**Band gap and volume per atom of crystals that contain sulfur**

Here is a table of 10 crystals that contain sulfur with their band gap and volume per atom, all calculated with LDA in SIESTA.

| crystal | band gap (eV) | volume per atom (Å³) |
|---|---|---|
| Mg2TeS (I-42d) | 2.5 | 26.93 |
| SnPb3S4 (Pm) | 0.0 | 24.81 |
| Sn2SeS (P2_1/c) | 0.5 | 24.57 |
| SnSeS (P-3m1) | 0.0 | 22.47 |
| ZrSnS4 (C2/m) | 0.0 | 21.30 |
| LiZnPS4 (I-4) | 2.4 | 19.84 |
| AlInS3 (R32) | 1.4 | 19.30 |
| Li2Nb3TeS6 (Amm2) | 0.0 | 18.93 |
| Cu2HgSiS4 (Pmn2_1) | 0.9 | 18.39 |
| Y2Ni3S2 (R-3m) | 0.0 | 15.80 |

In this table there is no clear relation between the volume per atom and the band gap. Among the crystals, 4 contain tin. Their average volume per atom is 23.29 Å³, against 19.87 Å³ for the rest of the table. The volume per atom is almost identical for AlInS3 (19.30 Å³) and Li2Nb3TeS6 (18.93 Å³), while the band gap is quite different: 1.4 eV against 0.0 eV.

Measured band gaps are usually larger than the ones LDA gives.